Films with (100) faces that contain silicon: mean nearest-neighbour distance and surface energy

The mean nearest-neighbour distance and surface energy below were calculated for 12 films with (100) faces that contain silicon with PET-OMAD-S, using UPET.

| crystal | crystal structure | film | mean nearest-neighbour distance (Å) | surface energy (J/m²) |
|---|---|---|---|---|
| SiGeO4(100) | Pmn2_1 | 8.4 Å | 1.7534 | 2.217 |
| VCoSi(100) | Pnma | 8.9 Å | 2.2956 | 3.455 |
| PtSi(100) | Pnma | 14.0 Å | 2.3964 | 1.622 |
| PdSi(100) | Pnma | 11.1 Å | 2.4089 | 1.666 |
| Pd2SiGe(100) | Pmn2_1 | 7.0 Å | 2.4102 | 1.382 |
| TiSi2(100) | Fddd | 7.2 Å | 2.4480 | 2.276 |
| WSi2(100) | I4/mmm | 4.8 Å | 2.4514 | 2.792 |
| TiPtSiGe(100) | Pmn2_1 | 5.5 Å | 2.4733 | 1.606 |
| HfSi(100) | Pnma | 10.3 Å | 2.5544 | 2.454 |
| HfVSi(100) | P4/nmm | 9.1 Å | 2.5566 | 2.615 |
| TaSiAs(100) | P4/nmm | 5.3 Å | 2.5749 | 2.132 |
| Y2AlSi2(100) | Immm | 8.2 Å | 2.6410 | 1.406 |

Y2AlSi2(100) tops the table in mean nearest-neighbour distance with 2.6410 Å, while SiGeO4(100) is at the bottom with 1.7534 Å. Across these crystals, mean nearest-neighbour distance and surface energy do not follow each other in any clear way. WSi2(100) (2.4514 Å) and TiPtSiGe(100) (2.4733 Å) hardly differ in mean nearest-neighbour distance, but their surface energy is 2.792 J/m² and 1.606 J/m².